### Crystals that contain silicon: calculated volume per atom and formation energy

Using MACE 0.3.16 at the MACE-MPA-0 level, the volume per atom and formation energy were computed for 16 crystals that contain silicon, and the table below reports them.

\begin{tabular}{lrrr}
\hline
crystal & structure & volume per atom (Å³) & formation energy (eV/atom) \\
\hline
ZrSiO4 & P4/mmm & 9.655 & -2.46 \\
Si6GeC5 & P31m & 12.211 & 0.03 \\
ZrFe6Si5Ge & P-6m2 & 12.549 & -0.44 \\
CoNiIr2Si4 & Pm & 13.349 & -0.61 \\
NiRuSiGe & Pmn2\_1 & 13.762 & -0.44 \\
MnPdSi & P-62m & 13.985 & -0.45 \\
Ti3MoSi4 & Pm & 14.552 & -0.66 \\
Si3C & R3m & 14.674 & 0.24 \\
Ti8Si5Ge3 & Cm & 15.266 & -0.61 \\
Ti2SiGe & Pmc2\_1 & 15.368 & -0.67 \\
HfMoSi & Pnma & 16.502 & -0.72 \\
Ta3Si & P4\_2/n & 16.876 & -0.45 \\
SnSiO4 & P-6m2 & 22.873 & -2.14 \\
Si4Sn & C2/m & 23.067 & 0.08 \\
Cs4Si2AsP3 & Cm & 33.599 & -0.49 \\
SiSnSe4 & F-43m & 65.351 & 0.15 \\
\hline
\end{tabular}

Looking at the formation energy column, Si3C stands at the top with 0.24 eV/atom, whereas ZrSiO4, at -2.46 eV/atom, has the lowest formation energy of the table. In this table, volume per atom and formation energy show no clear relation to each other. The crystals SnSiO4 and Si4Sn have nearly the same volume per atom (22.873 Å³ and 23.067 Å³) but clearly different values of formation energy, -2.14 eV/atom and 0.08 eV/atom respectively.